# Point defects in crystals that contain platinum, with computed density of states near the Fermi level, substitution energy and distance to the site's neighbours

Calculations with HSE06 in the unnamed code were carried out for 14 point defects in crystals that contain platinum, and the resulting density of states near the Fermi level, substitution energy and distance to the site's neighbours are tabulated below.

| crystal | crystal structure | defect | DOS within 0.4 eV of the Fermi level (states/eV per atom) | substitution energy (eV) | mean distance to neighbours (Å) |
|---|---|---|---|---|---|
| VPt3 | I4/mmm | Pd-doped, cell of 32 atoms | 0.58 | 0.17 | 2.7635 |
| AlPt3 | P4/mbm | Cu-doped, cell of 32 atoms | 0.37 | 0.19 | 2.7821 |
| AgPt3 | Cu3Au type | Au-doped, cell of 32 atoms | 0.63 | 0.23 | 2.8263 |
| In2Pt | antifluorite | Cd-doped, cell of 24 atoms | 0.36 | 0.36 | 2.8121 |
| Mg2Pt | I4/mcm | Mn-doped, cell of 24 atoms | 0.26 | 0.39 | 2.7003 |
| Pt2Ge | P-62m | Ni-doped, cell of 27 atoms | 0.16 | 0.39 | 2.7672 |
| CoPtO2 | R-3m | Ni-doped, cell of 28 atoms | 0.09 | 0.42 | 1.9804 |
| V3Pt | Pm-3n | W-doped, cell of 32 atoms | 0.78 | 0.81 | 2.7937 |
| AlCuPt2 | P4/mmm | Ag-doped, cell of 32 atoms | 0.17 | 0.95 | 2.7581 |
| Zr2PtIr3Si4 | P-4m2 | Ti-doped, cell of 30 atoms | 0.28 | 1.35 | 3.0899 |
| Pt2Si | I4/mmm | Zn-doped, cell of 24 atoms | 0.24 | 1.86 | 2.7006 |
| PtSi | Pnma | Cu-doped, cell of 32 atoms | 0.21 | 1.88 | 2.6259 |
| AlPt | P2_13 | Ag-doped, cell of 32 atoms | 0.09 | 1.97 | 2.6846 |
| PtMo3 | Pm-3n | Ag-doped, cell of 32 atoms | 0.76 | 2.23 | 2.7848 |

Although the distance to the site's neighbours is almost equal for Pd-doped VPt3 (2.7635 Å) and Ni-doped Pt2Ge (2.7672 Å), a clear difference in density of states near the Fermi level is found, 0.58 states/eV per atom compared with 0.16 states/eV per atom. On the whole, a larger distance to the site's neighbours is accompanied by a higher density of states near the Fermi level, though some exceptions occur. The trend does not hold for Ni-doped Pt2Ge and Mn-doped Mg2Pt: although Ni-doped Pt2Ge has the larger distance to the site's neighbours of the two (2.7672 Å against 2.7003 Å), its density of states near the Fermi level of 0.16 states/eV per atom is lower than the 0.26 states/eV per atom of Mn-doped Mg2Pt. A further exception is given by Ti-doped Zr2PtIr3Si4 and Ag-doped PtMo3: Ti-doped Zr2PtIr3Si4 has the larger distance to the site's neighbours (3.0899 Å against 2.7848 Å), yet its density of states near the Fermi level of 0.28 states/eV per atom is lower than the 0.76 states/eV per atom found for Ag-doped PtMo3. The defect energies are for neutral defects, with atoms exchanged with the pure elements.